Calculated density of states near the Fermi level and mean nearest-neighbour distance for 12 films with (100) faces follow. Method: PBEsol, program: VASP.

| crystal | crystal structure | film | DOS within 0.2 eV of the Fermi level (states/eV per atom) | mean nearest-neighbour distance (Å) |
|---|---|---|---|---|
| HfTa2O6(100) | I4/mmm | 3.5 Å | 0.19 | 1.98 |
| NiSi(100) | Pmmn | 4.4 Å | 0.33 | 2.30 |
| Ti3Nb3Se2O10(100) | – | 10 Å, Se at the surface | 0.51 | 2.02 |
| ZrTiSi2(100) | – | 7 Å, Zr at the surface | 0.53 | 2.66 |
| LaCo2B2(100) | I4/mmm | 7.1 Å | 0.73 | 2.11 |
| La2CdRh2(100) | P4/mbm | 3.8 Å | 0.74 | 2.62 |
| RhW(100) | Pmma | 13.2 Å | 0.75 | 2.64 |
| LaOs2Si2(100) | I4/mmm | 6.3 Å | 0.85 | 2.54 |
| CuPt(100) | C2/m | 6.6 Å | 0.91 | 2.54 |
| Ti3Al2Ga(100) | – | 8 Å, Al at the surface | 1.23 | 2.75 |
| Zr3TiZnPt(100) | – | 11 Å, Ti at the surface | 1.28 | 2.70 |
| HfTi2(100) | – | 7 Å, Ti at the surface | 1.78 | 2.78 |

Crystals with a higher density of states near the Fermi level mostly have a larger mean nearest-neighbour distance as well. The tendency does not hold for LaOs2Si2(100) and ZrTiSi2(100). Despite a higher density of states near the Fermi level (0.85 states/eV per atom against 0.53 states/eV per atom), LaOs2Si2(100) has a smaller mean nearest-neighbour distance, 2.54 Å against 2.66 Å. Mean nearest-neighbour distance is largest for HfTi2(100), at 2.78 Å, and smallest for HfTa2O6(100), at 1.98 Å. Similar density of states near the Fermi level does not mean similar mean nearest-neighbour distance. LaCo2B2(100): 0.73 states/eV per atom, 2.11 Å. La2CdRh2(100): 0.74 states/eV per atom, 2.62 Å.